Calculated Young's modulus and lattice parameter c for crystals of space group C2 that contain sulfur

The table below lists the Young's modulus and lattice parameter c of 6 crystals of space group C2 that contain sulfur, which I calculated with PET-MAD-S 1.6+D3(BJ) in UPET.

```
crystal	Young's modulus (GPa)	c (Å)
Al2Cu2SeS3	84.7	5.35
Ga2Cu2SeS3	84.1	5.38
In2Cu2SeS3	61.5	5.56
Pt2SnSe4S2	57.0	5.64
Zn2Cd4TeS5	52.5	8.14
Zn2Cd4Te3S3	47.3	8.53
```

There is no exception anywhere. The sequence by Young's modulus is the sequence by lattice parameter c read backwards. Replacing one element by the next in its group gives Al2Cu2SeS3 5.35 Å, Ga2Cu2SeS3 5.38 Å, In2Cu2SeS3 5.56 Å, so the lattice parameter c rises at each step.